Listed here are 10 crystals of space group Fmm2 that contain tin with their lattice parameter b, mean nearest-neighbour distance and lattice parameter c, each obtained from a PET-OMAD-S calculation in UPET.

| crystal | b (Å) | mean nearest-neighbour distance (Å) | c (Å) |
|---|---|---|---|
| Sn2Pb2SeS3 | 11.7642 | 2.8421 | 8.4044 |
| Si3Sn | 9.6470 | 2.4172 | 10.1468 |
| CuAg11Sn4 | 11.7302 | 2.8736 | 10.2736 |
| Ag2AuSn3 | 9.7897 | 2.8351 | 9.2734 |
| Si3Ge2Sn2Pb | 8.4232 | 2.4827 | 11.9010 |
| Ge3Sn | 9.9780 | 2.5139 | 10.4806 |
| Rb2SnI3Br3 | 11.1920 | 2.9823 | 11.1827 |
| Si2GeSn | 9.7198 | 2.4427 | 10.3173 |
| Si2Ge4SnPb | 8.3174 | 2.4990 | 11.7907 |
| SiGe2Sn | 9.9007 | 2.4616 | 10.2971 |

- Ranked by lattice parameter b, Sn2Pb2SeS3 stands at the top with 11.7642 Å and Si2Ge4SnPb at the bottom with 8.3174 Å.
- In general, the mean nearest-neighbour distance is larger where the lattice parameter b is larger, with some exceptions.
- Against this trend, Si2GeSn has a larger lattice parameter b than Si2Ge4SnPb (9.7198 Å and 8.3174 Å), but its mean nearest-neighbour distance of 2.4427 Å is smaller than the 2.4990 Å of Si2Ge4SnPb.
- Another exception concerns Sn2Pb2SeS3 and Rb2SnI3Br3. With 11.7642 Å against 11.1920 Å, Sn2Pb2SeS3 has the larger lattice parameter b of the two, but its mean nearest-neighbour distance (2.8421 Å) is smaller than that of Rb2SnI3Br3 (2.9823 Å).
- For the rest of the table the mean lattice parameter b is 10.8908 Å, whereas the 5 crystals that contain silicon average 9.2016 Å.